I calculated the surface energy and work function of 8 films with (100) faces that contain tin with PBEsol, using Quantum ESPRESSO, and the values are collected in the table below.

```
crystal,crystal structure,film,surface energy (J/m²),work function (eV)
InAu2Sn(100),Pmn2_1,4.0 Å,0.67,4.33
Ni2CuSn(100),Ama2,6.4 Å,1.44,4.75
InSn(100),C2/m,10.8 Å,0.42,3.96
AgAuSn(100),I4mm,3.7 Å,0.80,4.23
Mn2FeSn(100),Ama2,4.2 Å,1.66,4.50
NiCu2Sn(100),Pmmn,6.4 Å,1.27,4.67
LaSn2(100),Cmmm,4.5 Å,0.95,3.33
Sn(100),I4/mmm,6.0 Å,0.50,4.01
```

There is a loose tendency for crystals with a higher surface energy to have a larger work function too. An exception I noticed is LaSn2(100): its surface energy of 0.95 J/m² is above the 0.67 J/m² of InAu2Sn(100), but its work function, 3.33 eV, is smaller than the 4.33 eV I get for InAu2Sn(100). The surface energy ranges from 0.42 J/m² for InSn(100) up to 1.66 J/m² for Mn2FeSn(100).